### Table of density, net spin moment per atom and volume per atom for crystals that contain manganese

For 8 crystals that contain manganese, the table gives the density, net spin moment per atom and volume per atom as we calculate them with PBE, using the unnamed plane-wave code. PBE typically overestimates volumes a little, so the densities it gives are slightly low.

| crystal | density (g/cm³) | net moment per atom (μB) | volume per atom (Å³) |
|---|---|---|---|
| MnFe3CoPt3 (P-4m2) | 13.19 | 1.86 | 13.643 |
| Mn2Ni (I4/mmm) | 8.54 | 0.81 | 10.930 |
| MnSi (P2_13) | 5.98 | 0.49 | 11.527 |
| MnSe (R-3m) | 5.65 | 0.00 | 19.662 |
| Mn2GeO4 (spinel) | 5.09 | 1.41 | 11.484 |
| MnFeB8 (P2/m) | 4.54 | 0.05 | 7.216 |
| Na2MgMn3O8 (R-3m) | 3.86 | 0.64 | 11.149 |
| K2MnPI (Ima2) | 2.80 | 1.00 | 34.486 |

The net spin moment per atom is largest for MnFe3CoPt3, at 1.86 μB, and smallest for MnSe, at 0.00 μB. For these crystals, the density tells us little about the net spin moment per atom: the two show no clear relation.